Each row of the table is one of 9 crystals that contain cobalt. The columns hold net spin moment per atom and Debye temperature, and these were computed in VASP 6.6.1 with PBEsol.

```
crystal                net moment per atom (μB)  elastic Debye temperature (K)
NbCoSb (half-Heusler)                       0.5                            355
Co3Ge (Cu3Au type)                          0.7                            448
Co3Pd (Cu3Au type)                          1.4                            480
Mn2Al3Co (P4/mmm)                           0.8                            591
NbCo2Pt (P4/mmm)                            0.2                            474
Ti2FeCo (Heusler)                           0.2                            479
Fe2CoRh (Heusler)                           2.1                            414
Co2Cu (CdI2 type)                           1.1                            478
MgCo3C (Pm-3m)                              0.2                            650
```

For the Debye temperature, the two ends of the range are MgCo3C and NbCoSb. MgCo3C sits at the top with 650 K, and NbCoSb sits at the bottom with 355 K. The Debye temperature does not follow the net spin moment per atom in any obvious way. Neither one rises or falls with the other across the table.